Comparing bulk modulus, mean nearest-neighbour distance and elastic constant C44 among crystals of space group P-3m1 that contain phosphorus

In this example we consider 7 crystals of space group P-3m1 that contain phosphorus. For each of them the bulk modulus, mean nearest-neighbour distance and elastic constant C44 were calculated at the PBEsol level using VASP, and the results are collected in the following table.

| crystal | bulk modulus (GPa) | mean nearest-neighbour distance (Å) | C44 (GPa) |
|---|---|---|---|
| BaCd2P2 | 58.37 | 2.76 | 31.26 |
| SrCd2P2 | 60.85 | 2.71 | 33.00 |
| CaCd2P2 | 63.72 | 2.67 | 34.40 |
| GaIn2P3 | 88.74 | 2.64 | 55.14 |
| SnP | 49.05 | 2.42 | 21.80 |
| Hf2PC | 189.45 | 2.39 | 67.55 |
| BaMoP2O8 | 75.40 | 1.69 | 42.62 |

Of the crystals in the table, Hf2PC has the highest bulk modulus, 189.45 GPa, and SnP has the lowest, 49.05 GPa. If we sort the crystals by bulk modulus, we obtain exactly the same order as when we sort them by elastic constant C44, without exception. The series CaCd2P2 63.72 GPa, SrCd2P2 60.85 GPa, BaCd2P2 58.37 GPa is instructive. Only one element changes, moving down a group of the periodic table, and the bulk modulus falls at every step.